## Point defects in crystals that contain cadmium and their calculated substitution energy and distance to the site's neighbours

Listed here are 7 point defects in crystals that contain cadmium with their substitution energy and distance to the site's neighbours, calculated at the PBEsol level using VASP.

```
crystal     crystal structure                      defect  substitution energy (eV)  mean distance to neighbours (Å)
MgCdS2                   R-3m  Al-doped, cell of 28 atoms                    −0.292                             2.50
CdHgTeSe                  R3m  Br-doped, cell of 28 atoms                    −0.171                             3.02
CdAs2O6                 P-31m  Si-doped, cell of 27 atoms                    −2.390                             1.79
CdHg2Te2Se               P3m1  Cl-doped, cell of 24 atoms                    −0.146                             2.96
Cd2HgS3                  P3m1  In-doped, cell of 36 atoms                    −0.404                             2.50
MgZnCdS3                 P3m1  Br-doped, cell of 24 atoms                     0.288                             2.77
MgZn2CdO4                Amm2  Ga-doped, cell of 32 atoms                    −1.840                             1.88
```

Among these crystals, the substitution energy reaches its maximum of 0.288 eV for Br-doped MgZnCdS3 and its minimum of −2.390 eV for Si-doped CdAs2O6. Where one crystal has a higher substitution energy than another, its distance to the site's neighbours is in most cases larger too.

Compared with Br-doped CdHgTeSe, Br-doped MgZnCdS3 has a higher substitution energy, 0.288 eV against −0.171 eV. Its distance to the site's neighbours, however, is smaller: 2.77 Å for Br-doped MgZnCdS3 and 3.02 Å for Br-doped CdHgTeSe. Taking the 3 crystals that contain sulfur as a group, I obtain a mean substitution energy of −0.136 eV, against −1.137 eV for all other entries.